For 17 crystals of space group I4/mmm we calculated the degree of spin polarisation near the Fermi level, density of states near the Fermi level and net spin moment per atom with PBE, using GPAW 26.7.0, and the results are collected in the following table. We list the mean atomic mass for reference. It is worked out from the formula, not from the calculations.

```
crystal,degree of spin polarisation (%),mean atomic mass (u),DOS within 0.2 eV of the Fermi level (states/eV per atom),net moment per atom (μB)
Sr2CrO4,98.8,42,0.40,0.29
CsNi2Se2,19.4,82,1.13,0.28
SrCo2P2,31.4,53,0.66,0.16
Sr2RhO4,47.6,49,0.43,0.15
Co3Ag,76.4,71,1.29,1.31
Co2PdPt,70.5,105,1.20,1.14
HfCr2N3,19.7,54,0.31,0.93
Ca2CrO4,92.7,28,0.35,0.28
Ti2CrN3,14.6,32,0.37,0.34
Sr2RuO4,10.5,49,0.49,0.05
YFe2B2,44.0,44,0.72,0.27
CsMn2P2,67.2,61,0.65,0.73
MgFe2B2,37.9,32,0.43,0.47
Co2NiPt,71.0,93,1.10,1.17
LuFe2B2,7.9,62,0.50,0.58
ScMn5Sn2C2,14.2,58,1.04,1.37
LaMn2Ge2,32.4,79,0.67,0.81
```

For these crystals, the degree of spin polarisation near the Fermi level and the net spin moment per atom seem to vary independently of each other. CsNi2Se2 and HfCr2N3 have nearly the same degree of spin polarisation near the Fermi level (19.4 % and 19.7 %) but clearly different net spin moments per atom: 0.28 μB and 0.93 μB. Sr2CrO4 has the highest degree of spin polarisation near the Fermi level here, 98.8 %, while LuFe2B2 has the lowest degree of spin polarisation near the Fermi level, 7.9 %.